Summary of mean nearest-neighbour distance, density and maximum atomic spin moment in crystals that contain ruthenium

This table covers 8 crystals that contain ruthenium. Their mean nearest-neighbour distance, density and maximum atomic spin moment were calculated in VASP at the LDA level. The mean atomic mass column is taken from the formulas rather than computed. Some of these crystals exist only on paper, and calculations like these cannot tell which ones can be made.

```
crystal       structure  mean atomic mass (u)  mean nearest-neighbour distance (Å)  density (g/cm³)  max. spin moment of an atom (μB)
CaRu2PbO6         I-42m                 54.54                                2.037              7.9                             0.163
Ba2NbRuO6        P4/mmm                 56.46                                2.133              7.4                             0.324
SrCaRu2O6          Imm2                 42.58                                2.028              6.3                             0.335
Ba2LaRu3O9        P-3m1                 57.38                                2.116              7.8                             0.360
Sr2CaRu3O9         Cmmm                 44.17                                2.071              6.4                             0.728
CoIrRu             P3m1                117.41                                2.527             15.6                             0.841
EuRu4P12           Im-3                 54.58                                2.334              6.1                             6.415
GdRu2       cubic Laves                119.80                                2.772             11.7                             6.787
```

As the maximum atomic spin moment rises, the mean nearest-neighbour distance mostly rises too, though not in every case. Despite a maximum atomic spin moment of 0.728 μB, larger than the 0.324 μB of Ba2NbRuO6, Sr2CaRu3O9 has a mean nearest-neighbour distance of 2.071 Å, which is smaller than the 2.133 Å of Ba2NbRuO6. The largest maximum atomic spin moment in the table belongs to GdRu2 (6.787 μB), the smallest to CaRu2PbO6 (0.163 μB). Taken as a group, the 5 crystals that contain oxygen have a mean maximum atomic spin moment of 0.382 μB, while the others have one of 4.681 μB.